For this exercise I calculated the volume per atom and density of 15 crystals that contain chlorine with PBE, running VASP 6.6.1, and collected the results in the table below. Unlike the other columns, the mean atomic mass needs no calculation beyond the formula.

```
crystal,volume per atom (Å³),density (g/cm³),mean atomic mass (u)
W3Cl (P6_3/mmc),16.08,15.15,146.74
W2Cl (cubic Laves),18.79,11.88,134.38
SmTa3Cl2 (I4/mmm),19.88,10.64,127.35
TlCl (CsCl type),29.60,6.73,119.91
Zr2Cl (P4/nmm),19.86,6.07,72.63
Hf4Cl3 (F-43m),34.61,5.62,117.19
Zr2Br3Cl (P-6m2),27.86,4.55,76.27
Ge2Cl (P4/nmm),22.18,4.51,60.24
BiCl3O (Pm-3m),31.38,3.51,66.27
Al2HCl (R-3m),15.19,2.47,22.61
GeCl2 (P6mm),37.45,2.12,47.84
LiCl (Immm),18.58,1.89,21.20
LiMgCl2 (P-4m2),23.96,1.77,25.54
ZrCl5 (P-43m),49.00,1.52,44.75
K3Cl2 (R-3c),41.29,1.51,37.64
```

A higher density tends to come with a higher mean atomic mass here, although the pattern is not strict. Compare Al2HCl with ZrCl5: with density values of 2.47 g/cm³ and 1.52 g/cm³, the density of Al2HCl is higher. Its mean atomic mass, however, is lower, at 22.61 u against 44.75 u. I find ZrCl5 less dense than Al2HCl, although its atoms are heavier. The explanation is the volume per atom, 49.00 Å³ for ZrCl5 and 15.19 Å³ for Al2HCl. With density being mass over volume per atom, nothing else is needed. Of all entries, W3Cl has the highest density, at 15.15 g/cm³, and K3Cl2 the lowest, at 1.51 g/cm³. With PBE, volumes usually come out slightly larger than measured, which makes the densities slightly too low.